# Data set: maximum atomic spin moments of crystals of two elements

We calculate the maximum atomic spin moments of 9 crystals of two elements with WC, running SIESTA, and collect the results in this table. The crystal structures come from an earlier relaxation with PBE. We derive the mean atomic mass from the chemical formula, not from the calculations.

```
crystal            max. spin moment of an atom (μB)  mean atomic mass (u)
CrSn2 (P6_422)                                  3.5                  96.5
Mn5Sn3 (P6_3/mcm)                               3.4                  78.9
Mn5Ga3 (P6_3/mcm)                               3.2                  60.5
Mn5Ge3 (P6_3/mcm)                               3.1                  61.6
Mn5Si3 (P6_3/mcm)                               2.8                  44.9
VS (R-3m)                                       2.5                  41.5
TiF3 (ReO3 type)                                0.9                  26.2
AlCo (P2/m)                                     0.7                  43.0
Mn3Ga (Pm-3n)                                   0.4                  58.6
```

Crystals with a higher mean atomic mass mostly have a larger maximum atomic spin moment as well. Mn3Ga breaks the pattern relative to VS. Its mean atomic mass is higher (58.6 u against 41.5 u), while its maximum atomic spin moment is smaller (0.4 μB against 2.5 μB). At 3.5 μB, the maximum atomic spin moment of CrSn2 is the largest in the table. Mn3Ga sits at the other end with 0.4 μB. The maximum atomic spin moment rises steadily as one element moves down its group: Mn5Si3 2.8 μB, Mn5Ge3 3.1 μB, Mn5Sn3 3.4 μB.